Crystals that contain lanthanum and their density, formation energy and volume per atom

This page gathers density, formation energy and volume per atom for 18 crystals that contain lanthanum. None of these numbers are measured. They come from LDA calculations run in VASP 6.6.1. The mean atomic mass in the table is not a calculated result. It follows directly from the formula.

<table>
<tr><th>crystal</th><th>structure</th><th>density (g/cm³)</th><th>formation energy (eV/atom)</th><th>volume per atom (Å³)</th><th>mean atomic mass (u)</th></tr>
<tr><td>LaAgSeO</td><td>P3m1</td><td>6.376</td><td>−1.78</td><td>22.3</td><td>85.4</td></tr>
<tr><td>NaLaSn2O6</td><td>Pmm2</td><td>6.363</td><td>−2.46</td><td>12.9</td><td>49.5</td></tr>
<tr><td>La2AlBiO6</td><td>P4/mmm</td><td>7.545</td><td>−2.74</td><td>13.4</td><td>61.0</td></tr>
<tr><td>La2ScNb</td><td>Pmm2</td><td>7.064</td><td>0.36</td><td>24.5</td><td>103.9</td></tr>
<tr><td>LaGa3Ag</td><td>I-4m2</td><td>7.873</td><td>−0.56</td><td>19.2</td><td>91.2</td></tr>
<tr><td>SrLaAuSi3</td><td>Amm2</td><td>6.412</td><td>−0.71</td><td>21.9</td><td>84.6</td></tr>
<tr><td>LaYN2</td><td>P4/mmm</td><td>6.649</td><td>−1.75</td><td>16.0</td><td>64.0</td></tr>
<tr><td>LaGa3Cu</td><td>I-4m2</td><td>7.603</td><td>−0.56</td><td>18.0</td><td>82.3</td></tr>
<tr><td>La2AlGaS6</td><td>C2/m</td><td>4.705</td><td>−1.56</td><td>20.0</td><td>56.7</td></tr>
<tr><td>La2YAlO6</td><td>C2/m</td><td>6.478</td><td>−3.76</td><td>12.6</td><td>49.0</td></tr>
<tr><td>LiLaTi2O6</td><td>Pmm2</td><td>4.929</td><td>−3.46</td><td>11.4</td><td>33.8</td></tr>
<tr><td>KLaZr2O6</td><td>P4/mmm</td><td>5.568</td><td>−3.60</td><td>13.6</td><td>45.6</td></tr>
<tr><td>NaLaZr2O6</td><td>Cm</td><td>5.381</td><td>−3.53</td><td>13.6</td><td>44.0</td></tr>
<tr><td>LaScNb2O8</td><td>C2</td><td>5.808</td><td>−3.48</td><td>11.9</td><td>41.5</td></tr>
<tr><td>La3YSe4</td><td>Pm-3m</td><td>6.609</td><td>−1.99</td><td>25.8</td><td>102.7</td></tr>
<tr><td>La2TaN3O</td><td>Immm</td><td>8.547</td><td>−2.11</td><td>14.3</td><td>73.8</td></tr>
<tr><td>LaNdB8C4</td><td>I4/mmm</td><td>5.511</td><td>−0.01</td><td>9.0</td><td>29.8</td></tr>
<tr><td>LaSc2BiO6</td><td>P-3m1</td><td>6.199</td><td>−3.23</td><td>14.3</td><td>53.4</td></tr>
</table>

Crystals with a larger volume per atom tend to have a higher mean atomic mass as well, though not in every case. An example that breaks the pattern: La2AlGaS6 (volume per atom 20.0 Å³, mean atomic mass 56.7 u) and La2TaN3O (volume per atom 14.3 Å³, mean atomic mass 73.8 u). Although the volume per atom of La2AlGaS6 is larger, its mean atomic mass is lower. NaLaZr2O6 is also an exception when compared with NaLaSn2O6. Its volume per atom is larger, 13.6 Å³ compared with 12.9 Å³, while its mean atomic mass is lower, 44.0 u compared with 49.5 u. The volume per atom ranges from 9.0 Å³ for LaNdB8C4 up to 25.8 Å³ for La3YSe4.